PBEsol calculations in VASP give the volume per atom and band gap shown below for 16 crystals that contain magnesium.

| crystal | structure | volume per atom (Å³) | band gap (eV) |
|---|---|---|---|
| MgHg4Se4S | Imm2 | 27.6 | 0.000 |
| LaMg3 | Fm-3m | 25.6 | 0.000 |
| MgAuBi | P4/nmm | 23.5 | 0.000 |
| Mg6AsP3 | R-3m | 21.9 | 0.469 |
| MgSn2P2 | R-3m | 21.8 | 0.000 |
| Y2MgGe2 | P4/mbm | 21.7 | 0.000 |
| Mg4AuAs3 | P-6m2 | 21.4 | 0.000 |
| CsMg4AsN2 | P4/mmm | 19.9 | 0.350 |
| CaLi4MgSi2 | R3m | 18.3 | 0.000 |
| LiMg2Ag3 | P-3m1 | 16.9 | 0.000 |
| Mg4Cd3O7 | Imm2 | 13.6 | 1.177 |
| MgGe3O4 | P2_1/m | 13.0 | 1.135 |
| Ca2Mg2CdO5 | Immm | 11.8 | 2.119 |
| MgCdMo2O8 | P2 | 11.7 | 2.407 |
| Ca2MgSb2H4O10 | P-1 | 11.4 | 2.700 |
| Mg3P2O8 | R-3m | 9.7 | 4.750 |

A larger band gap mostly goes with a smaller volume per atom. Compared with LiMg2Ag3, Mg6AsP3 has a larger band gap (0.469 eV, 0.000 eV) and still a larger volume per atom (21.9 Å³, 16.9 Å³). These calculations say nothing about whether all of the crystals can be made. Some are known only on paper.